Calculated band gaps of crystals that contain indium

Below are the band gaps of 9 crystals that contain indium. They were calculated, not measured. The method was RPBE, and the program was GPAW 26.7.0. The geometries come from a prior relaxation with PBEsol. The mean atomic mass was taken from the formula. The calculations do not affect it.

| crystal | mean atomic mass (u) | band gap (eV) |
|---|---|---|
| HfIn2GeO7 (Cm) | 53.89 | 2.75 |
| YAlInN3 (Imm2) | 45.45 | 1.45 |
| ScAl2In3N6 (P31m) | 43.95 | 1.44 |
| InAlN2 (P4/mmm) | 42.45 | 1.32 |
| ScGaInN3 (Pm) | 45.25 | 0.73 |
| InAgAsCl (R3m) | 83.27 | 0.47 |
| Ga3InAs4 (P-4m2) | 77.96 | 0.31 |
| InTlBi2 (P3m1) | 184.29 | 0.00 |
| Ga2In2Bi3P (Pmm2) | 128.38 | 0.00 |

The table shows a tendency. A higher mean atomic mass usually comes with a smaller band gap. HfIn2GeO7 does not fit this pattern when set beside InAlN2. Its mean atomic mass is higher, 53.89 u against 42.45 u. Its band gap is larger, 2.75 eV against 1.32 eV. The mean band gap is 0.35 eV for the 3 crystals that contain gallium. For the rest it is 1.24 eV.